Each row of the table below is one of 17 films with (100) faces. The columns give the minimum direct gap, electron affinity and ionisation energy, which we calculated with PBEsol in VASP. As a first step, done beforehand, the crystal structures had been relaxed with PBE.

```
crystal,crystal structure,film,minimum direct gap (eV),electron affinity (eV),ionisation energy (eV)
LiBeAs(100),P4/nmm,7.5 Å,1.549,2.90,4.17
SrCaH4(100),Pmn2_1,9.3 Å,3.236,1.28,4.33
Na3HF2(100),C2/m,10.0 Å,3.648,0.90,4.47
As2Te3(100),C2/m,20.9 Å,0.634,4.37,4.85
B2Te5(100),I4/m,16.0 Å,0.735,4.42,5.02
GaInTeSe(100),C2,12.7 Å,0.917,4.36,5.12
Zn3Te2S(100),I-4m2,6.3 Å,1.336,3.92,5.25
Lu2Si3N4O3(100),P-42_1m,3.8 Å,2.499,2.88,5.31
SrHfO3(100),I4/mcm,11.6 Å,3.792,2.23,6.01
ZrTiO4(100),I-4m2,5.9 Å,2.749,4.12,6.69
Ta2O5(100),Cmmm,3.9 Å,3.002,3.92,6.82
LaVO4(100),I4_1/amd,3.8 Å,3.520,3.45,6.84
SiO2(100),Pna2_1,10.3 Å,2.262,4.74,7.00
AlGaO3(100),C2/m,17.9 Å,3.072,4.12,7.13
ZrHfO4(100),I-4m2,4.0 Å,4.700,2.95,7.40
ZrGeO4(100),Cmmm,9.9 Å,0.533,7.05,7.56
SnO2(100),rutile,7.2 Å,1.598,6.47,8.02
```

When we sorted the crystals by electron affinity, the minimum direct gap mostly went the other way: where the electron affinity was larger, the minimum direct gap was usually smaller. The trend did not hold for every pair. AlGaO3(100) had the larger electron affinity (4.12 eV against 2.90 eV), yet its minimum direct gap (3.072 eV) was larger than that of LiBeAs(100) (1.549 eV). The tendency did not hold for ZrHfO4(100) and SrCaH4(100) either. Although ZrHfO4(100) had a larger electron affinity (2.95 eV, compared with 1.28 eV for SrCaH4(100)), its minimum direct gap (4.700 eV) was larger than that of SrCaH4(100) (3.236 eV). The electron affinity was largest for ZrGeO4(100) at 7.05 eV and smallest for Na3HF2(100) at 0.90 eV.